## Density of states at the Fermi level and net spin moment per atom computed for a set of crystals that contain oxygen

This table records the density of states at the Fermi level and net spin moment per atom obtained for 11 crystals that contain oxygen. All values were calculated with PBEsol in VASP. Structural relaxation had been done earlier with PBE, and those structures were used as input.

| crystal | structure | DOS at the Fermi level (states/eV per atom) | net moment per atom (μB) |
|---|---|---|---|
| FeO | P4_2/mmc | 0.914 | 1.07 |
| MgZn2CuO4 | P-42m | 0.790 | 0.12 |
| ZnCuSn2O6 | R3 | 0.481 | 0.10 |
| RbYCr2O6 | P4/mmm | 0.367 | 0.40 |
| ZrRuPb2O6 | P4/mmm | 0.344 | 0.19 |
| RbYV2O6 | P4/mmm | 0.337 | 0.18 |
| VWO5 | I4mm | 0.323 | 0.00 |
| Sr2ZrVO6 | P4/mmm | 0.266 | 0.10 |
| TiRuPb2O6 | I4/m | 0.264 | 0.20 |
| BaCaMn2O6 | P4/mmm | 0.255 | 0.60 |
| Sr2TiRuO6 | I4/m | 0.231 | 0.20 |

In these results, density of states at the Fermi level and net spin moment per atom did not appear to be related in any clear way. The calculated density of states at the Fermi level was highest for FeO (0.914 states/eV per atom) and lowest for Sr2TiRuO6 (0.231 states/eV per atom).